# Table of films with (110) faces with their density of states near the Fermi level and work function

For 15 films with (110) faces, the table gives the density of states near the Fermi level and work function that optB88-vdW calculations in CP2K yield. r2SCAN provides the relaxed crystal structures that these calculations start from.

| crystal | crystal structure | film | DOS within 0.2 eV of the Fermi level (states/eV per atom) | work function (eV) |
|---|---|---|---|---|
| LaIrP(110) | I4_1md | 7.3 Å | 0.5 | 3.69 |
| WMo2(110) | I4/mmm | 8.9 Å | 0.9 | 5.01 |
| MgIr2Si(110) | Heusler | 8.4 Å | 0.5 | 4.78 |
| Nb2Mo3(110) | C2/m | 12.7 Å | 0.8 | 4.25 |
| SrPd2BiP(110) | I4mm | 4.4 Å | 0.5 | 3.82 |
| WP2(110) | C2/m | 8.7 Å | 0.5 | 5.12 |
| V2In(110) | I4/mmm | 8.9 Å | 1.1 | 4.70 |
| Nb8In(110) | I4/mmm | 13.9 Å | 1.2 | 4.81 |
| MgNbPt2(110) | P4/mmm | 6.1 Å | 0.5 | 4.57 |
| In2Ir(110) | antifluorite | 4.5 Å | 0.6 | 4.48 |
| La2GaIn(110) | P4/mmm | 8.0 Å | 1.1 | 3.57 |
| TaAl5Rh4(110) | P4/mmm | 6.2 Å | 0.7 | 4.84 |
| NbRh(110) | P4/mmm | 10.0 Å | 1.0 | 4.55 |
| Ir(110) | fcc | 16.3 Å | 1.2 | 5.30 |
| TiRu2Si(110) | Heusler | 18.9 Å | 0.2 | 4.60 |

The mean density of states near the Fermi level is 1.0 states/eV per atom among the 4 crystals that contain indium, compared with 0.7 states/eV per atom among the others. Across the table, the density of states near the Fermi level and the work function vary without any evident connection.